Basal-plane lattice thermal conductivity at 300 K and volume per atom for a set of crystals of space group R-3m

The table below lists the basal-plane lattice thermal conductivity at 300 K and volume per atom of 8 crystals of space group R-3m, as calculated with PET-MAD-S 1.6+D3(BJ) in UPET.

```
crystal  basal-plane lattice thermal conductivity at 300 K (W/(m K))  volume per atom (Å³)
MgTe                                                              10                32.318
HfS2                                                              18                22.760
NaCoO2                                                            59                 9.156
CdI2                                                               2                35.554
BeTe                                                              26                23.328
CdCl2                                                              3                24.678
ZnTe                                                               7                27.383
LiAlO2                                                            37                 7.816
```

The table shows a broad inverse tendency: where the volume per atom is larger, the basal-plane lattice thermal conductivity at 300 K is usually lower. MgTe departs from this tendency. Its volume per atom is larger than that of CdCl2 (32.318 Å³ against 24.678 Å³), yet its basal-plane lattice thermal conductivity at 300 K is higher (10 W/(m K) against 3 W/(m K)). NaCoO2 stands at the upper end of the range, with a basal-plane lattice thermal conductivity at 300 K of 59 W/(m K), and CdI2 at the lower end, with 2 W/(m K).